Below are the density of states near the Fermi level and Fermi velocity of 8 crystals of three elements, each calculated with PBEsol+SOC using VASP. I used structures that had already been relaxed with PBE.

```
crystal  structure  DOS within 0.2 eV of the Fermi level (states/eV per atom)  mean Fermi velocity (×10⁵ m/s)
NbSiC2        P3m1                                                      0.587                             3.0
NbAlC2        P3m1                                                      0.165                             4.1
LaInGe       P-6m2                                                      0.289                             4.8
LaGePb       P-6m2                                                      0.610                             5.0
TaNbC2       P-6m2                                                      0.455                             5.9
InAlSb2         Cm                                                      0.442                             8.2
Zn2AuPd    Heusler                                                      0.328                            10.7
Zn2CuAu    Heusler                                                      0.246                            13.1
```

Across this table, knowing the Fermi velocity says little about the density of states near the Fermi level. LaGePb has the highest density of states near the Fermi level here (0.610 states/eV per atom), while NbAlC2 has the lowest (0.165 states/eV per atom).